Band gap and effective hole mass for crystals of three elements

For 11 crystals of three elements, the table reports band gap and effective hole mass. All entries come from rev-vdW-DF2 calculations run in VASP. Before the calculations, each structure was relaxed with PBE.

| crystal | structure | band gap (eV) | hole mass (mₑ) |
|---|---|---|---|
| Al5As4P | R3m | 1.41 | 0.3 |
| Zr3HfS8 | I-42m | 0.95 | 0.5 |
| ZnSiN2 | R-3m | 2.12 | 0.7 |
| CsAu3S2 | P-3m1 | 2.28 | 0.7 |
| Al5GaN6 | Cm | 3.60 | 0.7 |
| YAlN2 | C2/m | 1.94 | 1.1 |
| Zr3GeO8 | P2/m | 2.25 | 2.0 |
| MgGeO3 | C2/c | 2.38 | 2.1 |
| CsLi3S2 | P-3m1 | 2.54 | 2.7 |
| SiCO4 | Cc | 5.62 | 4.2 |
| Cs4TlF5 | C2/m | 4.38 | 7.2 |

Band gap and effective hole mass tend to rise together here: where the band gap is larger, the effective hole mass is usually larger too. Al5GaN6 and Zr3GeO8 run against this tendency: Al5GaN6 has the larger band gap of the two (3.60 eV against 2.25 eV), yet its effective hole mass is smaller (0.7 mₑ against 2.0 mₑ). CsAu3S2 is another exception: its band gap is larger than that of YAlN2 (2.28 eV vs. 1.94 eV), yet its effective hole mass is smaller (0.7 mₑ vs. 1.1 mₑ). Among all entries, Cs4TlF5 shows the largest effective hole mass (7.2 mₑ) and Al5As4P the smallest (0.3 mₑ).